## Comparison of point defects in crystals that contain selenium by calculated gap between filled and empty levels and maximum shift of a host atom

For 9 point defects in crystals that contain selenium, the gap between filled and empty levels and maximum shift of a host atom were calculated with PBE+D3(BJ) using CP2K, and the results are given in the table.

| crystal | crystal structure | defect | gap between filled and empty levels (eV) | max. shift of a host atom (Å) |
|---|---|---|---|---|
| Sn3SeS5 | P3m1 | Sn interstitial, cell of 37 atoms | 0.00 | 0.5 |
| Sb4Te3Se3 | P2/m | Sb vacancy (site 1 of 2), cell of 29 atoms | 0.00 | 0.4 |
| Zn3Se2S | P6_3mc | Zn vacancy (next to 3 S and 1 Se), cell of 35 atoms | 0.00 | 0.3 |
| InAgSe2 | P-4m2 | F interstitial, cell of 33 atoms | 0.00 | 0.3 |
| BiSb3Te5Se | R3m | Bi-on-Sb antisite (site 3 of 3), cell of 30 atoms | 0.08 | 0.1 |
| SnSeS | C2 | Sn vacancy (next to 2 S and 4 Se), cell of 23 atoms | 0.34 | 1.4 |
| Sb4Se3S3 | Pm | Se vacancy (site 5 of 6), cell of 39 atoms | 0.45 | 0.3 |
| Sn4Se3S5 | Cm | S-on-Se antisite (site 2 of 2), cell of 24 atoms | 0.54 | 0.0 |
| ZnCdSe2 | R3m | Se vacancy (next to 3 Cd and 1 Zn), +2% biaxial strain in the (0001) plane, cell of 27 atoms | 1.36 | 0.7 |

No clear relation between gap between filled and empty levels and maximum shift of a host atom is apparent in this table.